# Table of band gap, density and mean nearest-neighbour distance for crystals that contain lithium

Below, the band gap, density and mean nearest-neighbour distance are listed for 8 crystals that contain lithium. These values were obtained from calculations with PBE in SIESTA. Unlike the other columns, the mean atomic mass follows from the formula and not from the calculations.

| crystal | structure | mean atomic mass (u) | band gap (eV) | density (g/cm³) | mean nearest-neighbour distance (Å) |
|---|---|---|---|---|---|
| LiHO | R3m | 7.98 | 4.630 | 1.7 | 1.31 |
| NaLiC2 | Imm2 | 13.49 | 3.408 | 1.4 | 1.84 |
| LiTa2AgO6 | R3 | 57.27 | 2.399 | 8.0 | 2.01 |
| Li2TiCu2S4 | Cm | 35.23 | 1.547 | 3.0 | 2.34 |
| LiCuS | P6_3/mmc | 34.18 | 1.004 | 3.7 | 2.45 |
| LiMg | P-6m2 | 15.62 | 0.000 | 1.2 | 3.08 |
| Li4In2SnPb | R-3m | 72.91 | 0.000 | 5.8 | 2.97 |
| SrLi2Ga2 | I4/mmm | 48.19 | 0.000 | 3.6 | 2.74 |

The band gap and the mean nearest-neighbour distance broadly run in opposite directions: the crystals with a larger band gap mostly have a smaller mean nearest-neighbour distance.

Calculations of this kind do not show whether all of these crystals can be made, and some of them exist only on paper.